## Volume per atom and density of crystals that contain caesium

The table lists volume per atom and density for 7 crystals that contain caesium, calculated with PBEsol+D3(BJ) in VASP 6.6.1. The mean atomic mass column follows directly from each formula and was not calculated.

```
crystal                     volume per atom (Å³)  density (g/cm³)  mean atomic mass (u)
Cs3GaF6 (Fm-3m)                             19.8             4.88                    58
Cs2InAgCl6 (Fm-3m)                          27.0             4.32                    70
Cs2SnBr6 (Fm-3m)                            32.2             4.94                    96
Cs2AgBiBr6 (Fm-3m)                          33.5             5.26                   106
CsPbBr3 (cubic perovskite)                  39.2             4.91                   116
CsSnI3 (cubic perovskite)                   43.7             4.80                   126
Cs3Bi (Fm-3m)                               44.3             5.70                   152
```

Cs3Bi has the largest volume per atom in the table, 44.3 Å³. The smallest volume per atom, 19.8 Å³, belongs to Cs3GaF6. The ranking by mean atomic mass matches the ranking by volume per atom for every crystal.